## Defect formation energy and maximum shift of a host atom in tellurium vacancies in crystals that contain tellurium

With PBE in the unnamed code, we calculate the defect formation energy and maximum shift of a host atom of 14 tellurium vacancies in crystals that contain tellurium and list them below.

<table>
<tr><th>crystal</th><th>crystal structure</th><th>defect</th><th>defect formation energy (eV)</th><th>max. shift of a host atom (Å)</th></tr>
<tr><td>BiSbTe3</td><td>–</td><td>Te vacancy (next to 3 Bi and 3 Sb), sheet, cell of 34 atoms</td><td>1.6</td><td>0.38</td></tr>
<tr><td>Be3CdTe2S2</td><td>R3m</td><td>Te vacancy (site 2 of 2), cell of 31 atoms</td><td>4.2</td><td>0.23</td></tr>
<tr><td>Cd2TeSe</td><td>P-4m2</td><td>Te vacancy, cell of 31 atoms</td><td>2.2</td><td>0.85</td></tr>
<tr><td>CrAgTe2</td><td>R3m</td><td>Te vacancy (4-fold site), cell of 27 atoms</td><td>2.3</td><td>0.20</td></tr>
<tr><td>Pt3Te4</td><td>R-3m</td><td>Te vacancy (site 1 of 2), cell of 27 atoms</td><td>2.1</td><td>0.30</td></tr>
<tr><td>ZrSnTe4</td><td>–</td><td>Te vacancy (next to 2 Sn and 1 Zr), sheet, cell of 35 atoms</td><td>0.3</td><td>0.46</td></tr>
<tr><td>Cu3TeS3Cl</td><td>R3m</td><td>Te vacancy, cell of 31 atoms</td><td>1.5</td><td>0.46</td></tr>
<tr><td>Sb2Te3</td><td>–</td><td>Te vacancy (6-fold site), sheet, cell of 44 atoms</td><td>1.3</td><td>0.20</td></tr>
<tr><td>In2TeSe</td><td>P4/mmm</td><td>Te vacancy, cell of 31 atoms</td><td>0.8</td><td>0.30</td></tr>
<tr><td>ReMoTe2S2</td><td>Imm2</td><td>Te vacancy (next to 2 Mo and 1 Re), cell of 23 atoms</td><td>1.7</td><td>0.11</td></tr>
<tr><td>Mg2Cd4TeS5</td><td>P3m1</td><td>Te vacancy, cell of 47 atoms</td><td>2.6</td><td>0.49</td></tr>
<tr><td>CdHgTeS</td><td>P-4m2</td><td>Te vacancy (next to 4 Hg), cell of 31 atoms</td><td>1.0</td><td>2.69</td></tr>
<tr><td>Ga2TeS2</td><td>I4_1md</td><td>Te vacancy, cell of 39 atoms</td><td>2.0</td><td>0.40</td></tr>
<tr><td>MoTe2</td><td>–</td><td>Te vacancy (site 2 of 2), sheet, cell of 35 atoms</td><td>1.7</td><td>0.14</td></tr>
</table>

In this table, the maximum shift of a host atom and the defect formation energy show no clear relation. The 4 crystals that contain cadmium have a mean maximum shift of a host atom of 1.06 Å, while the others average 0.29 Å.

The defect energies assume neutral defects and atoms exchanged with the pure elements.